# Calculated c-axis Drude plasma energy, basal-plane product of resistivity and mean free path and formation energy of crystals of space group P4mm

The following values of c-axis Drude plasma energy, basal-plane product of resistivity and mean free path and formation energy were obtained from PBE calculations in VASP for 8 crystals of space group P4mm.

| crystal | c-axis Drude plasma energy (eV) | basal-plane product of resistivity and mean free path (×10⁻¹⁶ Ω m²) | formation energy (eV/atom) |
|---|---|---|---|
| CoNi2Pt | 5.17 | 5.02 | −0.02 |
| NiAgRu2 | 4.20 | 5.50 | 0.24 |
| Co2NiAg | 5.29 | 5.99 | 0.19 |
| MnCoNiPt | 4.39 | 6.79 | −0.02 |
| Al2CoNi2Pt | 3.74 | 8.62 | −0.44 |
| TiAlCoAg | 3.32 | 9.32 | −0.28 |
| NbCr2WN2 | 2.22 | 9.53 | −0.47 |
| AlNiAgPt | 5.41 | 10.86 | −0.25 |

The highest formation energy in the table belongs to NiAgRu2, at 0.24 eV/atom, and the lowest to NbCr2WN2, at −0.47 eV/atom. As a general tendency, the basal-plane product of resistivity and mean free path is smaller where the formation energy is higher. One exception concerns AlNiAgPt and Al2CoNi2Pt. The formation energy is higher for AlNiAgPt (−0.25 eV/atom) than for Al2CoNi2Pt (−0.44 eV/atom), while the basal-plane product of resistivity and mean free path of AlNiAgPt, at 10.86 ×10⁻¹⁶ Ω m², is larger than that of Al2CoNi2Pt, at 8.62 ×10⁻¹⁶ Ω m².